Minimum direct gaps of crystals that contain magnesium

For 9 crystals that contain magnesium, the minimum direct gaps were computed at the r2SCAN+rVV10 level with VASP 6.6.1. The table gives the results. Structures used here come from earlier relaxations with PBEsol. The mean atomic mass is not a result of the calculations. It follows directly from the formula.

| crystal | mean atomic mass (u) | minimum direct gap (eV) |
|---|---|---|
| MgCd3Te4 (Cm) | 108.99 | 1.6 |
| MgCdTe2 (I-42d) | 97.98 | 2.1 |
| MgZnO2 (Pmc2_1) | 30.42 | 2.6 |
| Mg2ZnCdO4 (P4mm) | 36.30 | 2.7 |
| Mg4TeSe2S (Pm) | 51.85 | 2.5 |
| Mg5ZnO6 (C2/m) | 23.57 | 4.6 |
| Mg3Sb2 (P-3m1) | 63.29 | 1.7 |
| MgSc4CdO8 (F-43m) | 31.75 | 4.2 |
| LiMgN (P4_2/mmc) | 15.08 | 2.8 |

In most pairs of crystals, the one with the larger minimum direct gap has the lower mean atomic mass. An exception appears between MgCdTe2 (minimum direct gap 2.1 eV, mean atomic mass 97.98 u) and Mg3Sb2 (minimum direct gap 1.7 eV, mean atomic mass 63.29 u). The minimum direct gap is larger for MgCdTe2, but its mean atomic mass is higher.

Averaged over the 4 crystals that contain oxygen, the minimum direct gap is 3.5 eV. The remaining crystals average 2.1 eV. Of all entries, Mg5ZnO6 has the largest minimum direct gap, 4.6 eV, and MgCd3Te4 the smallest, 1.6 eV.